Using VASP with PBE+D3(BJ), volume per atom and birefringence were calculated for 7 crystals that contain sodium. The table gives the results.

```
crystal,structure,volume per atom (Å³),"birefringence, extraordinary less ordinary index"
NaH2N,P4_2/ncm,9.21,-0.11
NaAsNF,R3m,12.88,-0.69
Na2CaH2Cl2,P4/mmm,22.52,-0.06
CsNaS,P4/nmm,29.39,0.00
NaI,rock salt,32.00,0.00
NaI,I4_1/amd,34.56,0.00
NaI,P6_3/mmc,39.37,0.07
```

Sorting by volume per atom puts the crystals roughly, but not strictly, in order of rising birefringence. NaAsNF and NaH2N go against this: NaAsNF has the larger volume per atom (12.88 Å³ against 9.21 Å³), yet its birefringence is lower, -0.69 against -0.11.